Calculated band gaps of crystals that contain nitrogen

For 12 crystals that contain nitrogen, band gaps were computed at the mBJ level using VASP and are summarized in the table. Input structures were relaxed with PBE in a separate step. Mean atomic mass is determined by the formula and was not computed.

```
crystal             mean atomic mass (u)  band gap (eV)
Si5GeN8 (I-4)                      23.22           4.81
MgZnSi2N4 (P2/m)                   25.24           3.65
YAl4GaN6 (Cm)                      29.22           3.91
Sc2AlGaN4 (P4/mmm)                 30.33           1.50
Be2InN2Cl (P-6m2)                  32.72           1.59
Al2InN3 (P-3m1)                    35.13           3.32
YAlN2 (R-3m)                       35.98           1.64
YSc2N3 (P-3m1)                     36.81           0.95
Hf2Si3GeN8 (Pm)                    44.71           3.18
HfGeN2O (Cm)                       59.03           3.64
YIn2N3 (Immm)                      60.09           1.28
LaN (rock salt)                    76.46           0.85
```

A higher mean atomic mass is mostly accompanied by a smaller band gap. For HfGeN2O and Sc2AlGaN4 the trend does not hold: HfGeN2O has the higher mean atomic mass (59.03 u, 30.33 u for Sc2AlGaN4), and its band gap of 3.64 eV is larger than the 1.50 eV of Sc2AlGaN4.